## Formation energy, volume per atom and lattice parameter b, crystals of space group Pm that contain tellurium

Formation energy, volume per atom and lattice parameter b of 9 crystals of space group Pm that contain tellurium, from PBE+D3(BJ) calculations in VASP.

| crystal | formation energy (eV/atom) | volume per atom (Å³) | b (Å) |
|---|---|---|---|
| W4As3Te2Cl3 | -0.03 | 21.504 | 3.257 |
| W4As3Te2Br3 | 0.03 | 21.832 | 3.330 |
| ReWTe4 | -0.03 | 24.694 | 3.435 |
| W4As3Te2I3 | 0.11 | 22.902 | 3.439 |
| TiVMo2Te8 | -0.34 | 23.956 | 3.441 |
| W3SnTe3Se5 | -0.16 | 23.257 | 3.450 |
| VWMo2Te8 | -0.23 | 23.858 | 3.470 |
| Sb2As2Te5Se | -0.07 | 28.408 | 4.118 |
| InSb3Te6 | -0.16 | 31.148 | 4.289 |

Mostly, a crystal with a larger lattice parameter b also has a larger volume per atom. An exception is W3SnTe3Se5: its lattice parameter b is larger than that of ReWTe4 (3.450 Å against 3.435 Å), yet its volume per atom is smaller (23.257 Å³ against 24.694 Å³). Averaged over the 6 crystals that contain tungsten, lattice parameter b is 3.397 Å. The remaining crystals average 3.949 Å. Going down the group in W4As3Te2Cl3 3.257 Å, W4As3Te2Br3 3.330 Å, W4As3Te2I3 3.439 Å, lattice parameter b rises at every step. InSb3Te6 has the largest lattice parameter b (4.289 Å), and W4As3Te2Cl3 has the smallest lattice parameter b (3.257 Å).